### Screening of point defects in crystals that contain gallium: outward shift of the neighbours, maximum shift of a host atom and maximum gap near the Fermi level

The 9 point defects in crystals that contain gallium considered here were each calculated with LDA, using VASP, and their outward shift of the neighbours, maximum shift of a host atom and maximum gap near the Fermi level are collected in the table.

```
crystal,crystal structure,defect,mean outward shift of neighbours (Å),max. shift of a host atom (Å),max. gap near the Fermi level (eV)
GaAlSb2,R3m,"Sb vacancy (next to 3 Al and 1 Ga), cell of 27 atoms",-0.46,0.50,0.23
AlGaInAs3,Pmm2,"In vacancy (site 1 of 2), cell of 23 atoms",-0.35,0.37,0.30
GaP,wurtzite,"P vacancy, cell of 35 atoms",-0.19,0.33,0.59
Al3GaAsP3,R3m,"P vacancy (next to 4 Al), cell of 31 atoms",-0.15,0.34,0.27
Sc2AlGaO6,R3,"Al-on-Ga antisite, cell of 40 atoms",-0.05,0.06,4.35
GaAlN2,P3m1,"Al-on-Ga antisite, cell of 36 atoms",-0.04,0.05,3.18
Ga3AlN4,P3m1,"Al-on-Ga antisite (site 3 of 3), cell of 32 atoms",-0.04,0.05,2.65
AlGa2P3,P3m1,"P-on-Ga antisite (site 2 of 2), cell of 24 atoms",-0.02,0.13,0.23
Mg2AlGa3O8,Imm2,"Mg vacancy, cell of 27 atoms",0.09,0.12,2.82
```

Crystals that contain phosphorus, 3 in number, show a mean maximum gap near the Fermi level of 0.36 eV, while the others show 2.25 eV. For most pairs of crystals in the table, the one with the larger maximum gap near the Fermi level has the smaller maximum shift of a host atom. The In vacancy in AlGaInAs3 and the P-on-Ga antisite in AlGa2P3 go against this tendency. The In vacancy in AlGaInAs3 has the larger maximum gap near the Fermi level of the two (0.30 eV against 0.23 eV). Yet its maximum shift of a host atom is larger: 0.37 Å against 0.13 Å.